Quantum ESPRESSO 7.5 was used with PBEsol to calculate the mean nearest-neighbour distance and density of states near the Fermi level of the 8 crystals that contain chromium tabulated below. The column giving mean atomic mass is obtained from each formula and is not an outcome of the calculations.

| crystal | structure | mean atomic mass (u) | mean nearest-neighbour distance (Å) | DOS within 0.2 eV of the Fermi level (states/eV per atom) |
|---|---|---|---|---|
| CrSe | wurtzite | 65.5 | 2.4723 | 0.65 |
| CrP | Pnma | 41.5 | 2.2829 | 0.82 |
| NbCr2 | cubic Laves | 65.6 | 2.5680 | 1.09 |
| NbCr2N3 | Immm | 39.8 | 2.0373 | 0.34 |
| Cr3AlB4 | Pmmm | 28.3 | 1.9478 | 0.48 |
| Cr3Pt | Pm-3n | 87.8 | 2.3750 | 1.47 |
| CrFeCo2N4 | Cm | 35.2 | 1.7849 | 0.70 |
| Ti2CrN3 | P-3m1 | 31.6 | 2.0687 | 0.48 |

The largest mean nearest-neighbour distance in the table belongs to NbCr2 (2.5680 Å), and the smallest to CrFeCo2N4 (1.7849 Å). As a rule, though not without exception, a larger mean nearest-neighbour distance is accompanied by a higher mean atomic mass in this set. The trend does not hold for CrSe and Cr3Pt. Although CrSe has the larger mean nearest-neighbour distance of the two (2.4723 Å versus 2.3750 Å), its mean atomic mass of 65.5 u is lower than that of Cr3Pt (87.8 u).